## Change in volume per atom and distance to the site's neighbours for point defects in crystals that contain carbon, as calculated

The table below lists the change in volume per atom and distance to the site's neighbours of 12 point defects in crystals that contain carbon, all calculated with MS2 in GPAW 26.7.0.

```
crystal      crystal structure                      defect  change in volume (%)  mean distance to neighbours (Å)
Ti3Ta2Nb3C4               P3m1                      25% Cl                  11.1                           2.7737
NaC                   I4_1/acd                    12.5% Sr                   3.8                           2.7200
Si2GeC                    P3m1                      25% Ga                   0.0                           2.3986
TaSiC2                    P3m1                      25% As                  15.8                           2.3544
HfTa2NbC4                 Cmmm                      25% Zr                   1.9                           2.2985
SnC                     P6_3mc                       25% B                   3.3                           2.2604
Ti2W2SiC3                P-3m1                      25% Nb                   0.9                           2.2197
Si2GeC3                   P3m1  Ga-doped, cell of 24 atoms                   1.3                           2.0587
B4C                       R-3m                    8.33% Si                   7.9                           1.9626
SiC                     P6_3mc                       25% N                  -1.7                           1.8703
TiSi5C6                   P3m1                       20% P                  -0.8                           1.8624
LuNi2B2C                I4/mmm                       25% N                  -0.8                           1.3369
```

On the whole, the distance to the site's neighbours is larger where the change in volume per atom is larger, although this is a tendency and not a strict rule. One exception: B4C with 8.33% Si has a larger change in volume per atom than Si2GeC with 25% Ga (7.9 % against 0.0 %), while its distance to the site's neighbours is smaller (1.9626 Å against 2.3986 Å). The distance to the site's neighbours ranges from 1.3369 Å for LuNi2B2C with 25% N up to 2.7737 Å for Ti3Ta2Nb3C4 with 25% Cl.